For 7 tin vacancies, the defect formation energy and maximum atomic spin moment were calculated with PBE, using GPAW, and are collected in the following table.

\begin{tabular}{lrrrr}
\hline
crystal & crystal structure & defect & defect formation energy (eV) & max. spin moment of an atom (μB) \\
\hline
MnAuSn & half-Heusler & Sn vacancy, cell of 23 atoms & 2.2 & 4.00 \\
CdSnO3 & C2/m & Sn vacancy, cell of 29 atoms & 10.1 & 0.51 \\
Zn2SnO4 & spinel & Sn vacancy, cell of 27 atoms & 8.4 & 0.44 \\
SnO2 & P4\_2/mnm & Sn vacancy, cell of 23 atoms & 6.8 & 0.41 \\
SiGeSnN4 & Pm & Sn vacancy (site 1 of 2), cell of 27 atoms & 7.5 & 0.29 \\
Si3Sn2C5 & Cm & Sn vacancy (site 1 of 2), cell of 29 atoms & 5.0 & 0.23 \\
HfSn3C4 & P-43m & Sn vacancy, cell of 31 atoms & 6.3 & 0.13 \\
\hline
\end{tabular}

The maximum atomic spin moment is largest for the Sn vacancy in MnAuSn (4.00 μB) and smallest for the Sn vacancy in HfSn3C4 (0.13 μB). Within this table, the maximum atomic spin moment gives no clear indication of the defect formation energy. The energies listed are for neutral defects, where atoms are exchanged with the pure elements.